# Crystals of two elements compared by density and volume per atom

For 13 crystals of two elements, we calculated the density and volume per atom with optB88-vdW in VASP, and the results are listed in the table. The mean atomic mass follows from the formula of each crystal and was not calculated.

| crystal | structure | density (g/cm³) | volume per atom (Å³) | mean atomic mass (u) |
|---|---|---|---|---|
| MgO2 | Pa-3 | 3.26 | 9.6 | 18.8 |
| Al2O3 | R-3 | 3.72 | 9.1 | 20.4 |
| AlCl | rock salt | 1.83 | 28.3 | 31.2 |
| TiO | P4/mmm | 3.27 | 16.2 | 31.9 |
| ScS | rock salt | 3.61 | 17.7 | 38.5 |
| CdO | rock salt | 7.92 | 13.5 | 64.2 |
| HfSi2 | Cmcm | 7.83 | 16.6 | 78.2 |
| WC | WC type | 15.34 | 10.6 | 97.9 |
| MoTe2 | P6_3/mmc | 7.41 | 26.2 | 117.0 |
| InTe | rock salt | 6.45 | 31.2 | 121.2 |
| LaTe | rock salt | 6.49 | 34.1 | 133.3 |
| PbTe | rock salt | 7.90 | 35.2 | 167.4 |
| Au2Pb | cubic Laves | 14.96 | 22.2 | 200.4 |

Of all the crystals listed, PbTe has the largest volume per atom (35.2 Å³) and Al2O3 the smallest (9.1 Å³). On the whole, mean atomic mass and volume per atom move in the same direction here. Crystals with a higher mean atomic mass mostly show a larger volume per atom. WC and AlCl run against this: WC has the higher mean atomic mass (97.9 u against 31.2 u), yet its volume per atom is smaller (10.6 Å³ against 28.3 Å³).